### Crystals of space group R3m compared by density and mean nearest-neighbour distance

This memo covers 13 crystals of space group R3m. Their density and mean nearest-neighbour distance come from AM05 calculations run in VASP and are given in the table that follows. The mean atomic mass is listed for reference only. It is taken from the formula and was not calculated.

```
crystal	density (g/cm³)	mean nearest-neighbour distance (Å)	mean atomic mass (u)
B2AsN	4.75	1.7129	27.64
HfSi2N4	6.88	1.8660	41.53
Zr2Nb3C2N3	7.81	2.2209	52.72
MgCd4O5	5.93	2.1319	55.39
Ga3In2P5	4.43	2.4011	59.37
TaVMoC2	10.43	2.0954	70.37
TaNbMoC2	10.75	2.1423	78.77
Ga3In2As5	5.40	2.5003	81.34
LiGaTe2	4.63	2.5953	82.97
InAgSeS	6.76	2.7101	83.43
Ga2SbAs	5.41	2.5084	84.03
GeTe	6.31	2.8238	100.11
Pb7Se3S4	7.99	2.9846	129.68
```

- The table shows a positive tendency between mean nearest-neighbour distance and mean atomic mass. A larger mean nearest-neighbour distance mostly comes with a higher mean atomic mass.
- Zr2Nb3C2N3 and TaVMoC2 go against this tendency. The mean nearest-neighbour distance of Zr2Nb3C2N3 (2.2209 Å) is larger than that of TaVMoC2 (2.0954 Å), yet its mean atomic mass (52.72 u) is lower than the mean atomic mass of TaVMoC2 (70.37 u).
- Ga3In2P5 and TaNbMoC2 are a further exception. The mean nearest-neighbour distance is larger for Ga3In2P5 (2.4011 Å) than for TaNbMoC2 (2.1423 Å), but the mean atomic mass does not follow, since 59.37 u for Ga3In2P5 is lower than 78.77 u for TaNbMoC2.